### Computed densities of states near the Fermi level for crystals that contain silicon

The table below collects the densities of states near the Fermi level for 9 crystals that contain silicon, computed with revTPSS in VASP. Just so it's clear where the structures come from, they had been relaxed with PBEsol beforehand, not with the method used for these values. Mean atomic mass is different: there is no calculation behind it, just the chemical formula.

```
crystal     structure  mean atomic mass (u)  DOS within 0.2 eV of the Fermi level (states/eV per atom)
YFe2Si2        I4/mmm                 51.35                                                      0.925
CaNi2Si      P6_3/mmc                 46.39                                                      0.555
SiSn        NiAs type                 73.40                                                      0.493
TiNi2PtSi4         Pm                 59.08                                                      0.440
V2Si3C5          P3m1                 24.62                                                      0.388
CoRuSi4          R-3m                 45.39                                                      0.360
NiSi            P2_13                 43.39                                                      0.329
CoPdSi4        P4/mmm                 46.28                                                      0.209
Si5GeC4            Cm                 26.11                                                      0.105
```

- Of all the crystals here, YFe2Si2 gives the highest density of states near the Fermi level, 0.925 states/eV per atom, and Si5GeC4 the lowest density of states near the Fermi level, 0.105 states/eV per atom.
- There's a trend here: go to a higher mean atomic mass and the density of states near the Fermi level tends to be higher too.
- One exception is CoPdSi4 against V2Si3C5: CoPdSi4 has the higher mean atomic mass (46.28 u against 24.62 u), yet its density of states near the Fermi level is lower, 0.209 states/eV per atom against 0.388 states/eV per atom.
- Similar mean atomic mass doesn't mean similar density of states near the Fermi level, as CaNi2Si (46.39 u) and CoPdSi4 (46.28 u) show with a density of states near the Fermi level of 0.555 states/eV per atom and 0.209 states/eV per atom respectively.